**Table of crystals of space group R3m that contain oxygen with density, mean nearest-neighbour distance and band gap**

For 9 crystals of space group R3m that contain oxygen I calculated the density, mean nearest-neighbour distance and band gap with PBE, using CP2K, and collected the results in the table below. The mean atomic mass column needs no calculation at all, since the formula fixes it.

| crystal | density (g/cm³) | mean atomic mass (u) | mean nearest-neighbour distance (Å) | band gap (eV) |
|---|---|---|---|---|
| Ca2TiSnO6 | 4.417 | 34 | 2.07 | 2.95 |
| TiV3O6 | 2.470 | 30 | 1.77 | 0.00 |
| BaZrO2F2 | 5.381 | 50 | 2.24 | 4.08 |
| LuAlO3 | 7.140 | 50 | 1.94 | 3.63 |
| Zn3GaInO6 | 5.801 | 43 | 2.01 | 0.91 |
| HfCrNO | 10.267 | 65 | 2.09 | 0.00 |
| LaYCO | 6.102 | 64 | 2.51 | 0.24 |
| YZnGaO4 | 5.330 | 41 | 2.01 | 2.17 |
| TiSi3O8 | 1.890 | 22 | 1.64 | 4.10 |

The mean nearest-neighbour distance ranges from 1.64 Å for TiSi3O8 up to 2.51 Å for LaYCO. Mean nearest-neighbour distance and mean atomic mass broadly move in the same direction in this set: a larger mean nearest-neighbour distance tends to come with a higher mean atomic mass.

For Ca2TiSnO6 and LuAlO3, the mean nearest-neighbour distance is 2.07 Å and 1.94 Å, and the mean atomic mass is 34 u and 50 u. Here the crystal with the larger mean nearest-neighbour distance has the lower mean atomic mass, against the tendency. Ca2TiSnO6 and HfCrNO have nearly the same mean nearest-neighbour distance (2.07 Å and 2.09 Å), but their mean atomic mass differs clearly: 34 u against 65 u.

One thing to watch: band gaps from PBE usually fall short of measured ones.